Crystals of space group I-4m2: calculated mean nearest-neighbour distance and density

For 11 crystals of space group I-4m2, the mean nearest-neighbour distance and density given below were obtained from rev-vdW-DF2 calculations performed in VASP. The mean atomic mass follows from the formula alone and was not calculated.

```
crystal,mean nearest-neighbour distance (Å),density (g/cm³),mean atomic mass (u)
HfTiSi2S8,2.199,3.730,44.9
CaGaCuP2,2.584,4.338,47.1
GeSb2S4,2.708,4.559,63.5
SrGaCuP2,2.605,4.904,56.6
Al2In3Sb5,2.771,5.030,100.7
Sc2SnTe4,2.906,5.537,102.7
Sc2GeTe4,2.904,5.547,96.1
GeSb2Se4,2.822,5.714,90.3
Zn3Hg2Te5,2.721,6.498,123.5
Nb4CN2,2.181,7.945,58.8
VWO4,1.944,7.951,49.8
```

The smallest mean nearest-neighbour distance in the table is that of VWO4 (1.944 Å), and the largest mean nearest-neighbour distance is that of Sc2SnTe4 (2.906 Å). A higher mean atomic mass generally goes with a larger mean nearest-neighbour distance in this set. Zn3Hg2Te5 and Sc2GeTe4 run counter to this trend. The mean atomic mass is 123.5 u for Zn3Hg2Te5 and 96.1 u for Sc2GeTe4, whereas the mean nearest-neighbour distance is 2.721 Å and 2.904 Å, so that the mean nearest-neighbour distance of Zn3Hg2Te5 is smaller despite its higher mean atomic mass. Likewise, Nb4CN2 has a higher mean atomic mass than CaGaCuP2 (58.8 u and 47.1 u, respectively), while the mean nearest-neighbour distance of Nb4CN2 (2.181 Å) is smaller than that of CaGaCuP2 (2.584 Å).